**Results for films with (100) faces that contain oxygen: mean nearest-neighbour distance and surface energy**

The table lists the mean nearest-neighbour distance and surface energy of 14 films with (100) faces that contain oxygen, calculated with SevenNet-0 in SevenNet 0.13.0.

| crystal | crystal structure | film | mean nearest-neighbour distance (Å) | surface energy (J/m²) |
|---|---|---|---|---|
| Sr2CuO3(100) | Immm | 5.3 Å | 2.102 | 1.402 |
| BaSrHf2O6(100) | I-42m | 8.7 Å | 2.139 | 1.178 |
| IrO2(100) | rutile | 11.4 Å | 1.956 | 1.135 |
| MgGeO3(100) | Pnma | 5.1 Å | 1.865 | 1.026 |
| SrHfO3(100) | I4/mcm | 5.7 Å | 2.092 | 0.965 |
| MgZn3O4(100) | Imm2 | 3.5 Å | 1.908 | 0.952 |
| SrTiO3(100) | I4/mcm | 8.3 Å | 2.019 | 0.941 |
| Sr2ZrHfO6(100) | I4/m | 5.7 Å | 2.098 | 0.903 |
| Sr2ZrTiO6(100) | I4/m | 5.6 Å | 2.023 | 0.755 |
| Sr2FeCuSO3(100) | P4/nmm | 3.8 Å | 2.144 | 0.639 |
| HfTiO4(100) | I-4m2 | 3.9 Å | 1.908 | 0.623 |
| ZrGeO4(100) | I-4m2 | 5.8 Å | 1.879 | 0.604 |
| Al2O3(100) | C2/m | 17.4 Å | 1.800 | 0.588 |
| Bi2SO2(100) | I4/mmm | 3.8 Å | 2.292 | 0.263 |

The surface energy ranges from 0.263 J/m² for Bi2SO2(100) to 1.402 J/m² for Sr2CuO3(100). The table shows no clear relation between mean nearest-neighbour distance and surface energy.